The following data cover 17 crystals that contain silver. For each, the table gives the volume per atom and minimum direct gap, calculated with r2SCAN+D3(BJ) in VASP.

| crystal | structure | volume per atom (Å³) | minimum direct gap (eV) |
|---|---|---|---|
| Ag2IBr | P6_3mc | 29.5 | 1.508 |
| LiAg2PS4 | I-42m | 20.7 | 2.156 |
| Ag6AsPS6 | R3 | 20.5 | 1.852 |
| KAg2PS4 | I-42m | 22.0 | 1.940 |
| RbAg2PS4 | I-42m | 22.7 | 2.076 |
| NbAgSe2O7 | Cmcm | 13.8 | 1.739 |
| AgNO2 | Imm2 | 12.9 | 1.735 |
| AgBiS2 | R3m | 26.0 | 1.830 |
| AgBiSe2 | R3m | 29.8 | 1.609 |
| Ag2Bi2SO3 | Imm2 | 18.2 | 0.625 |
| NaAg2PS4 | I-42m | 21.8 | 2.583 |
| AgSbP2Se6 | C2 | 25.6 | 1.389 |
| MgAg2F12 | P-4m2 | 14.4 | 1.041 |
| Ag2O | Pn-3m | 17.6 | 0.263 |
| AgBr | rock salt | 23.6 | 3.273 |
| AlAgO2 | R-3m | 10.9 | 3.343 |
| Ag2HgSiTe4 | I-42m | 31.0 | 0.231 |

In this table the minimum direct gap and the volume per atom show no clear relation to each other. Whether all of these crystals can be prepared is not something these calculations can answer. Some are known only from calculations.